### Table of density and maximum zone-centre phonon frequency without LO shift for crystals of space group R3m that contain sulfur

This table gives density and maximum zone-centre phonon frequency without LO shift for 7 crystals of space group R3m that contain sulfur. They were computed in the unnamed plane-wave code at the PBE level.

```
crystal    density (g/cm³)  max. phonon at Γ, no LO shift (cm⁻¹)
Hg5Te2S3             7.320                                   249
NbAu3Se3S            7.033                                   359
ZnPb3Se3S            6.083                                   284
CdHgS2               5.920                                   274
ZrAgS2               5.563                                   306
Cd5Te2S3             5.077                                   271
Na3SI                2.508                                   304
```

The maximum zone-centre phonon frequency without LO shift is highest for NbAu3Se3S (359 cm⁻¹) and lowest for Hg5Te2S3 (249 cm⁻¹). No clear connection between the density and the maximum zone-centre phonon frequency without LO shift appears in these data.